The table below lists the band gap and volume per atom of 6 crystals that contain hafnium, all calculated with PBE+D3(BJ) in the unnamed code.

| crystal | structure | band gap (eV) | volume per atom (Å³) |
|---|---|---|---|
| HfO2 | Pca2_1 | 4.4 | 11.2 |
| HfW2Se2S4 | Cm | 0.2 | 19.4 |
| HfTaSe3S | Cm | 0.0 | 21.8 |
| HfSe2 | Pca2_1 | 0.8 | 22.3 |
| HfSnTe2S2 | P3m1 | 0.0 | 26.2 |
| HfSnTe4 | P-3m1 | 0.0 | 30.2 |

Splitting the table gave a mean band gap of 0.1 eV for the 3 crystals that contain sulfur and of 1.7 eV for the rest. A larger band gap tended to go with a smaller volume per atom in this set. The tendency did not hold for HfSe2 and HfW2Se2S4. Although the band gap of HfSe2 was larger (0.8 eV, compared with 0.2 eV), its volume per atom came out larger (22.3 Å³, compared with 19.4 Å³).